Density, volume per atom and density of states near the Fermi level of crystals that contain nitrogen

The table below gives the calculated density, volume per atom and density of states near the Fermi level of 7 crystals that contain nitrogen, obtained with SCAN in VASP. The mean atomic mass follows from the formula alone and needs no calculation.

| crystal | structure | density (g/cm³) | volume per atom (Å³) | DOS within 0.2 eV of the Fermi level (states/eV per atom) | mean atomic mass (u) |
|---|---|---|---|---|---|
| La3InN | Pm-3m | 6.750 | 26.842 | 0.445 | 109.11 |
| Hf5C2N3 | R-3m | 13.562 | 11.736 | 0.207 | 95.85 |
| Ga2AsN | P3m1 | 5.689 | 16.664 | 0.121 | 57.09 |
| Zr5C2N3 | R-3m | 6.967 | 12.446 | 0.236 | 52.22 |
| TiNbRuN3 | P3m1 | 7.741 | 10.149 | 0.310 | 47.31 |
| CoN | zinc blende | 6.470 | 9.360 | 0.725 | 36.47 |
| Ti5C2N3 | R-3m | 5.207 | 9.739 | 0.318 | 30.54 |

In most cases a crystal with a larger volume per atom also has a higher mean atomic mass. The tendency does not hold for Ga2AsN against Hf5C2N3: the volume per atom is larger for Ga2AsN (16.664 Å³ against 11.736 Å³), whereas its mean atomic mass is lower (57.09 u against 95.85 u).